Exercise: formation energy, net spin moment per atom and volume per atom for crystals of three elements

The table holds calculated formation energy, net spin moment per atom and volume per atom for 10 crystals of three elements. The method was PBE, and the program was the unnamed code.

| crystal | structure | formation energy (eV/atom) | net moment per atom (μB) | volume per atom (Å³) |
|---|---|---|---|---|
| ZnFeSn8 | C222 | 0.06 | 0.077 | 24.487 |
| CaNi2Se4 | spinel | −0.49 | 0.242 | 22.727 |
| V2Te2S | P-6m2 | −0.41 | 0.000 | 22.356 |
| Ir6MoSi6 | P6/mmm | −0.27 | 0.117 | 14.754 |
| Cd3CuO4 | C2/m | −0.78 | 0.127 | 12.719 |
| Zn5CoO6 | Cm | −1.28 | 0.253 | 12.284 |
| Cr3TeO8 | Pm | −1.53 | 0.500 | 11.650 |
| MnFeNi | Fmm2 | 0.02 | 0.000 | 11.050 |
| YNiO3 | Pnma | −2.19 | 0.194 | 10.769 |
| TaCr5N6 | Cm | −0.55 | 0.122 | 8.644 |

Take the 4 crystals that contain oxygen. Their net spin moment per atom is 0.269 μB on average. The remaining crystals average 0.093 μB. Crystals with a larger net spin moment per atom mostly have a lower formation energy. Not every pair follows the trend. Take CaNi2Se4 and Cd3CuO4, with a net spin moment per atom of 0.242 μB and 0.127 μB. The formation energy values are −0.49 eV/atom and −0.78 eV/atom. So the formation energy of CaNi2Se4 is higher, against the trend.